The table lists the estimated Vickers hardness and Debye temperature of 6 crystals that contain boron. All values were calculated with WC in GPAW.

| crystal | estimated Vickers hardness (GPa) | elastic Debye temperature (K) |
|---|---|---|
| AlGaB2As4 (P-42m) | 9.5 | 454.90 |
| GaBP2 (P-4m2) | 12.1 | 607.22 |
| GaB3P4 (P-43m) | 16.3 | 770.66 |
| BP (zinc blende) | 24.7 | 1066.22 |
| AlB2AsP2 (I-4m2) | 13.3 | 677.70 |
| BP (wurtzite) | 24.8 | 1068.02 |

Every crystal holds the same place in the order by Debye temperature as in the order by estimated Vickers hardness. The Debye temperature of BP (wurtzite) is 1068.02 K, the highest in the table. The Debye temperature of AlGaB2As4 is 454.90 K, the lowest. The Debye temperature averages 610.93 K over the 3 crystals that contain gallium. Over the rest it averages 937.31 K.